# Crystals of space group Pmm2 that contain sulfur and their lattice parameter c, band gap and volume per atom

This covers 6 crystals of space group Pmm2 that contain sulfur. For each one the table gives lattice parameter c, band gap and volume per atom, calculated with LAK in VASP.

```
crystal,c (Å),band gap (eV),volume per atom (Å³)
MgZn3S4,5.509,3.28,20.919
MgCdSeS,5.932,2.36,26.387
KYSO,6.570,1.97,27.108
ZnCdSeS,5.907,1.70,25.050
CdPbSeS,6.585,1.35,33.641
CdHgSeS,6.130,0.45,28.979
```

There is a rough trend. A larger lattice parameter c mostly comes with a larger volume per atom. Compare KYSO with CdHgSeS. KYSO has a larger lattice parameter c (6.570 Å against 6.130 Å). Its volume per atom, though, is smaller: 27.108 Å³ against 28.979 Å³. The lattice parameter c ranges from 5.509 Å for MgZn3S4 to 6.585 Å for CdPbSeS.